This entry collects density, elastic constant C44 and elastic constant C33 for 8 crystals of space group P3m1. None of the values is measured: I calculated all of them in UPET 0.3.1 with PET-OMat-S.

| crystal | density (g/cm³) | C44 (GPa) | C33 (GPa) |
|---|---|---|---|
| AlIn2P3 | 4.0 | 32 | 130.93 |
| AlGa2In3P6 | 4.1 | 32 | 143.25 |
| Mn2TeS | 4.2 | 6 | 67.18 |
| Pb8Te3Se4S | 6.3 | 9 | 45.92 |
| HfSnC2 | 8.2 | 51 | 216.64 |
| LaZnAuBi2 | 8.9 | 15 | 51.15 |
| HfTaNb4N6 | 10.1 | 164 | 350.02 |
| NiPtIr2 | 18.8 | 56 | 400.56 |

- The elastic constant C44 ranges from 6 GPa for Mn2TeS to 164 GPa for HfTaNb4N6.
- I see a general tendency for the elastic constant C44 to be higher in crystals whose elastic constant C33 is higher.
- The elastic constant C44 of Mn2TeS is lower than that of Pb8Te3Se4S (6 GPa against 9 GPa), even though Mn2TeS has the higher elastic constant C33 (67.18 GPa against 45.92 GPa).

I cannot tell from these calculations whether every one of these crystals can be made. Some are known only on paper.